# Calculated formation energy, effective hole mass and band gap for crystals that contain germanium

For 10 crystals that contain germanium, the table reports the formation energy, effective hole mass and band gap, computed at the LDA level in Quantum ESPRESSO 7.5.

| crystal | structure | formation energy (eV/atom) | hole mass (mₑ) | band gap (eV) |
|---|---|---|---|---|
| GeSnO3 | Amm2 | -1.5356 | 1.472 | 1.40 |
| Ca2TiGeN4 | I-4 | -1.2873 | 1.917 | 2.82 |
| ZrGe5N8 | R-3m | -0.4490 | 0.465 | 0.98 |
| MgGeAsP | I2_12_12_1 | -0.2678 | 0.210 | 1.16 |
| ZrPdGe | half-Heusler | -0.8536 | 0.526 | 0.73 |
| NaGe3P3 | Pmc2_1 | -0.1656 | 0.554 | 0.90 |
| HfSiGeSnO8 | I-4m2 | -2.7289 | 2.169 | 2.44 |
| Na4SiGeO6 | Cm | -2.3330 | 3.435 | 3.46 |
| TiGe3C4 | P3m1 | 0.3064 | 0.528 | 1.02 |
| HfGe5N8 | R-3m | -0.4923 | 0.466 | 1.13 |

Values of the effective hole mass lie between 0.210 mₑ, for MgGeAsP, and 3.435 mₑ, for Na4SiGeO6. A higher formation energy goes, for most of the crystals, with a smaller effective hole mass. One case that departs from this is NaGe3P3, whose formation energy of -0.1656 eV/atom exceeds the -0.4923 eV/atom of HfGe5N8, while its effective hole mass of 0.554 mₑ is larger than the 0.466 mₑ of HfGe5N8. For the 3 crystals that contain oxygen, the effective hole mass averages 2.359 mₑ. The other crystals average 0.667 mₑ. The band gaps in this set were obtained with LDA, which usually gives values smaller than those measured. Calculations of this kind do not show whether all of these crystals can be made. Some of them exist only on paper.